### Computed energy above the bulk and effective electron mass for a set of sheets that contain platinum

This table collects the calculated energy above the bulk and effective electron mass of 10 sheets that contain platinum. VASP serves for all calculations, which use r2SCAN+D3(BJ).

| crystal | form | energy above the bulk (J/m²) | electron mass (mₑ) |
|---|---|---|---|
| Pt2Sn2SeS7 | 2 layers | 0.32 | 0.78 |
| PtSn2S6 | 2 layers | 0.33 | 0.70 |
| Zr2PtSnS8 | single layer | 0.33 | 0.41 |
| HfPt2S6 | 2 layers | 0.33 | 0.98 |
| PtSnS4 | 2 layers | 0.34 | 0.50 |
| PtSnSe2S2 | 3 layers | 0.35 | 0.57 |
| HfPtSe2S2 | single layer | 0.38 | 0.40 |
| ZrPtSe2S2 | single layer | 0.39 | 0.40 |
| TiPt2Se4S2 | 2 layers | 0.44 | 1.01 |
| PtO2 | 4 layers | 0.50 | 0.91 |

The table spans energy above the bulk values between 0.32 J/m², for Pt2Sn2SeS7, and 0.50 J/m², for PtO2. In this set, the effective electron mass does not follow the energy above the bulk in any evident way. Averaged over the 5 crystals that contain tin, the energy above the bulk is 0.33 J/m². The other crystals give a mean of 0.41 J/m².